# Computed densities of states near the Fermi level for a set of crystals that contain tin

The 17 crystals that contain tin below are listed with their densities of states near the Fermi level, computed by TPSS in VASP 6.6.1. Crystal structures were relaxed beforehand with r2SCAN. The mean atomic mass is fixed by the formula and does not depend on the calculations.

| crystal | structure | mean atomic mass (u) | DOS within 0.2 eV of the Fermi level (states/eV per atom) |
|---|---|---|---|
| Si5Sn2Pb | Cmm2 | 73 | 0.07 |
| Cd4SnTe5 | R-3m | 121 | 0.17 |
| ZrHfSnS6 | P3m1 | 65 | 0.37 |
| CuAg2Sn | Pmm2 | 99 | 0.27 |
| InCuSn2O6 | Amm2 | 51 | 0.29 |
| Ge2SnTe2Se | P-3m1 | 100 | 0.02 |
| Ca2NbSnO6 | I4/m | 39 | 0.73 |
| Ag3Au3Sn2 | R3m | 144 | 0.24 |
| Cu2PdSn | Heusler | 88 | 0.33 |
| Si4Sn3C | Pm | 60 | 0.21 |
| Si5GeSn2 | P3m1 | 56 | 0.20 |
| SnC | R-3m | 65 | 0.14 |
| Si4GeSn3 | P2 | 68 | 0.03 |
| CuAu3Sn4 | C2/m | 141 | 0.34 |
| Ag3Pd3Sn2 | R3m | 110 | 0.33 |
| MoSn | P2_13 | 107 | 0.95 |
| Al2SnPbO6 | R32 | 48 | 0.05 |

Within this set, the density of states near the Fermi level gives no useful indication of the mean atomic mass. Averaged over the 3 crystals that contain germanium, the density of states near the Fermi level is 0.08 states/eV per atom. The average over the others is 0.32 states/eV per atom.